## The defect formation energy and maximum shift of a host atom of point defects in crystals that contain silicon

None of the numbers in this table were measured. They are the defect formation energy and maximum shift of a host atom of 13 point defects in crystals that contain silicon, computed with PET-MAD-S 1.6 in UPET.

<table>
<tr><th>crystal</th><th>crystal structure</th><th>defect</th><th>defect formation energy (eV)</th><th>max. shift of a host atom (Å)</th></tr>
<tr><td>SiGeS4</td><td>I-4</td><td>Si-on-S antisite, cell of 30 atoms</td><td>3.246</td><td>0.743</td></tr>
<tr><td>Si6GeSnC6</td><td>R3m</td><td>C-on-Si antisite (site 2 of 6), cell of 42 atoms</td><td>3.468</td><td>0.695</td></tr>
<tr><td>Si2GeC</td><td>P3m1</td><td>Ge vacancy, +2% biaxial strain in the (0001) plane, cell of 35 atoms</td><td>3.445</td><td>0.427</td></tr>
<tr><td>SiGe11</td><td>Cm</td><td>Ge vacancy (site 3 of 11), cell of 23 atoms</td><td>3.081</td><td>0.403</td></tr>
<tr><td>SiGe</td><td>Imm2</td><td>Si vacancy, −1% biaxial strain in the (001) plane, cell of 31 atoms</td><td>2.829</td><td>0.361</td></tr>
<tr><td>W4Si7Ge</td><td>Amm2</td><td>Si vacancy (site 4 of 5), cell of 35 atoms</td><td>1.679</td><td>0.160</td></tr>
<tr><td>Ti3PtSi4</td><td>Pm</td><td>Si vacancy (site 3 of 4), cell of 31 atoms</td><td>0.962</td><td>0.158</td></tr>
<tr><td>PdPtSi2</td><td>Pmc2_1</td><td>Si-on-Pd antisite, −2% biaxial strain in the (001) plane, cell of 32 atoms</td><td>2.704</td><td>0.111</td></tr>
<tr><td>TaW3Si8</td><td>C2/m</td><td>Si vacancy (site 2 of 4), cell of 35 atoms</td><td>2.108</td><td>0.109</td></tr>
<tr><td>ZrTi3Mo4Si8</td><td>C2</td><td>Zr-on-Ti antisite (site 1 of 2), cell of 32 atoms</td><td>-0.058</td><td>0.105</td></tr>
<tr><td>ZrHf3Ti4Si8</td><td>Pm</td><td>Ti vacancy (site 1 of 4), cell of 31 atoms</td><td>3.192</td><td>0.098</td></tr>
<tr><td>CoSi2</td><td>fluorite</td><td>Co interstitial, cell of 25 atoms</td><td>0.708</td><td>0.098</td></tr>
<tr><td>Ti3TaSi4</td><td>Pmmm</td><td>Ti-on-Ta antisite, cell of 32 atoms</td><td>-0.660</td><td>0.036</td></tr>
</table>

The maximum shift of a host atom and the defect formation energy are broadly linked, in that crystals with a larger maximum shift of a host atom mostly show a higher defect formation energy. The tendency does not hold everywhere. Compared with the Ti vacancy in ZrHf3Ti4Si8, the Si vacancy in W4Si7Ge has a larger maximum shift of a host atom (0.160 Å against 0.098 Å) but a lower defect formation energy (1.679 eV against 3.192 eV).